Table of volume per atom and density for crystals of the Cu3Au type that contain osmium

Each row holds one of 10 crystals of the Cu3Au type that contain osmium. The columns give volume per atom and density. The values come from calculations with PBE in VASP 6.6.1.

| crystal | volume per atom (Å³) | density (g/cm³) |
|---|---|---|
| HgOs3 | 15.7 | 20.3 |
| ZnOs3 | 14.4 | 18.3 |
| CdOs3 | 15.6 | 18.2 |
| Os3C | 13.3 | 18.2 |
| BeOs3 | 13.4 | 18.0 |
| Os3Br | 15.4 | 17.5 |
| LaOs3 | 17.8 | 16.5 |
| CsOs3 | 17.8 | 16.4 |
| SrOs3 | 17.6 | 15.5 |
| Ni3Os | 11.8 | 12.9 |

One element moves down its group in ZnOs3 14.4 Å³, CdOs3 15.6 Å³, HgOs3 15.7 Å³. The volume per atom climbs at every step. Sorting the table by the volume per atom does not bring the densities into any clear order. A crystal's density depends only on its mean atomic mass and its volume per atom. The first is divided by the second. Using u and Å³, a factor of 1.6605 yields g/cm³.